### Results for crystals that contain iron, formation energy and net spin moment per atom

Calculated formation energy and net spin moment per atom are given for 13 crystals that contain iron. The calculations were done with PBE in VASP 6.6.1.

| crystal | structure | formation energy (eV/atom) | net moment per atom (μB) |
|---|---|---|---|
| Mn7FeNi8 | Fmmm | -0.028 | 2.15 |
| MnFe4GeB2 | I4/mcm | -0.252 | 1.09 |
| LaFe3B | Imma | -0.109 | 1.00 |
| Sc2Fe2Sn | P4/mbm | -0.255 | 0.72 |
| Sc6Fe16Ge7 | Fm-3m | -0.310 | 0.25 |
| Sc5In4Fe2 | Pbam | -0.334 | 0.17 |
| Y2AlFeO6 | Fm-3m | -2.671 | 0.10 |
| LuV4Fe2Si6 | Immm | -0.459 | 0.00 |
| Zr3FeRu | P6_3/m | -0.001 | 0.00 |
| V2Zn3Fe | P6_3/mmc | 0.126 | 0.00 |
| ScFe3Ru3P4 | P-6m2 | -0.690 | 0.00 |
| Fe2Rh3B2C2 | P6_3/mmc | 0.009 | 0.00 |
| Zn6Al4Fe3 | P6_3/mmc | -0.115 | 0.00 |

For these crystals, the formation energy cannot be told from the net spin moment per atom. No clear relation is found.